The table below lists degree of spin polarisation near the Fermi level, maximum atomic spin moment and volume per atom for 6 crystals of space group P4/mmm, calculated with rVV10 in the unnamed plane-wave code.

\begin{tabular}{lrrr}
\hline
crystal & degree of spin polarisation (\%) & max. spin moment of an atom (μB) & volume per atom (Å³) \\
\hline
CsLiCoF4 & 100.00 & 2.51 & 16.273 \\
CoHgPb2O4 & 50.11 & 1.13 & 17.094 \\
NiCl2 & 71.30 & 0.92 & 23.657 \\
CsLiCuF4 & 99.15 & 0.71 & 16.034 \\
Al2CoAg & 13.25 & 0.58 & 14.264 \\
Sr2TiRuO6 & 21.88 & 0.39 & 12.380 \\
\hline
\end{tabular}

Volume per atom ranges from 12.380 Å³ for Sr2TiRuO6 to 23.657 Å³ for NiCl2. There is a positive tendency between volume per atom and maximum atomic spin moment. Where the volume per atom is larger, the maximum atomic spin moment is mostly larger too. Compare NiCl2 with CsLiCoF4: volume per atom 23.657 Å³ against 16.273 Å³, so NiCl2 has the larger volume per atom. Its maximum atomic spin moment, 0.92 μB, is still smaller than the 2.51 μB of CsLiCoF4. The volume per atom of CsLiCoF4 (16.273 Å³) is close to that of CsLiCuF4 (16.034 Å³). Their maximum atomic spin moment values, 2.51 μB and 0.71 μB, are not.